### Calculated values for crystals of three elements, minimum direct gap and formation energy

For 10 crystals of three elements we calculated the minimum direct gap and formation energy with optB88-vdW, using SIESTA. The results are collected in the table below.

| crystal | structure | minimum direct gap (eV) | formation energy (eV/atom) |
|---|---|---|---|
| WSnO5 | I4mm | 1.8 | −1.7741 |
| NbAlO4 | P-4m2 | 2.1 | −2.9807 |
| YAlO3 | R-3c | 5.1 | −3.7028 |
| GaInP2 | P-4m2 | 0.6 | −0.2958 |
| ScVO4 | I4_1/amd | 2.5 | −3.2434 |
| Zn4Se3S | R3m | 1.3 | −0.7947 |
| PbICl | Pnma | 2.8 | −1.4570 |
| GeSnSe2 | Cmc2_1 | 0.4 | −0.4090 |
| ZnSnN2 | R-3m | 0.5 | 0.0247 |
| InCu7O4 | C2/m | 0.8 | −0.5164 |

Sorting by minimum direct gap and by formation energy gives broadly opposite orders, since crystals with a larger minimum direct gap tend to have a lower formation energy. A counterexample: PbICl (minimum direct gap 2.8 eV, formation energy −1.4570 eV/atom) and NbAlO4 (minimum direct gap 2.1 eV, formation energy −2.9807 eV/atom). The minimum direct gap of PbICl is larger, yet its formation energy is higher.